Crystals of space group P4_2/mnm that contain oxygen: band gaps

Below you'll find the band gaps of 11 crystals of space group P4_2/mnm that contain oxygen. Everything was calculated in VASP 6.6.1 at the HSE06 level. The geometries come from an earlier relaxation with PBE. Just to be clear, the mean atomic mass comes from the formula, not from the calculations.

| crystal | band gap (eV) | mean atomic mass (u) |
|---|---|---|
| TaO2 | 0.00 | 70.98 |
| HfO2 | 5.52 | 70.16 |
| CaTa2O6 | 3.98 | 55.33 |
| SnO2 | 2.27 | 50.24 |
| MoO2 | 0.00 | 42.65 |
| ZrO2 | 5.18 | 41.07 |
| Ti2Sn3O10 | 3.38 | 40.79 |
| Li3AuO3 | 3.49 | 37.97 |
| GeO2 | 3.07 | 34.88 |
| Li3AgO3 | 2.75 | 25.24 |
| Li3CuO3 | 2.75 | 18.91 |

TaO2 and HfO2 have nearly the same mean atomic mass, 70.98 u and 70.16 u, but their band gap differs clearly: 0.00 eV against 5.52 eV. As far as this table goes, mean atomic mass and band gap look unrelated.